A table of crystals of three elements: net spin moment per atom outside the frozen 4f shells, formation energy and volume per atom

Here are 8 crystals of three elements, each with its net spin moment per atom outside the frozen 4f shells, formation energy and volume per atom as calculated using PBE in VASP 6.6.1.

\begin{tabular}{lrrr}
\hline
crystal & net moment per atom, without frozen 4f (μB) & formation energy (eV/atom) & volume per atom (Å³) \\
\hline
Sm8Ga3Co (P6\_3mc) & 0.000 & -0.359 & 26.82 \\
Er2Fe3Sn5 (Ibam) & 0.401 & -0.180 & 20.54 \\
Pr6Ni6P17 (I-43m) & 0.000 & -0.885 & 17.94 \\
ErMn6Sn6 (P6/mmm) & 0.988 & -0.119 & 17.71 \\
Pr2Mn5Si4 (Fmmm) & 0.777 & -0.373 & 16.50 \\
ErZn2Co2 (P4/nmm) & 0.257 & -0.113 & 15.80 \\
SmV4P2 (P4\_2/mnm) & 0.000 & -0.741 & 15.34 \\
ErCo4Ge2 (P4\_2/mnm) & 0.044 & -0.388 & 13.78 \\
\hline
\end{tabular}

As far as this table goes, the formation energy and the volume per atom seem to be unrelated. Measured volumes are usually slightly smaller than those from PBE, which means its densities are slightly low.